The table below lists the density of states near the Fermi level and Fermi velocity of 10 crystals of three elements, as calculated with PBE+D3 in GPAW. The crystal structures had been relaxed with PBE before these calculations.

```
crystal,DOS within 0.2 eV of the Fermi level (states/eV per atom),mean Fermi velocity (×10⁵ m/s)
Cd2CuAg (P4/mmm),0.27,12.044
LiCdAg2 (Heusler),0.31,11.551
Mg2CuAg (P4/mmm),0.29,11.571
Ba2AlSb (Amm2),0.59,2.666
LuInCu2 (Heusler),0.35,7.212
GeSn2C (P-4m2),0.19,3.733
HgPSe2 (R-3m),0.49,6.798
Zn2CuAg (P4/mmm),0.25,12.117
CuAgAu2 (P4/mmm),0.28,11.080
Ga2BiP (R3m),0.17,4.406
```

The Fermi velocity is highest for Zn2CuAg, at 12.117 ×10⁵ m/s, and lowest for Ba2AlSb, at 2.666 ×10⁵ m/s. No clear connection between the density of states near the Fermi level and the Fermi velocity can be seen among these crystals. Separating the 5 crystals that contain silver from the others gives mean Fermi velocities of 11.673 ×10⁵ m/s and 4.963 ×10⁵ m/s, respectively.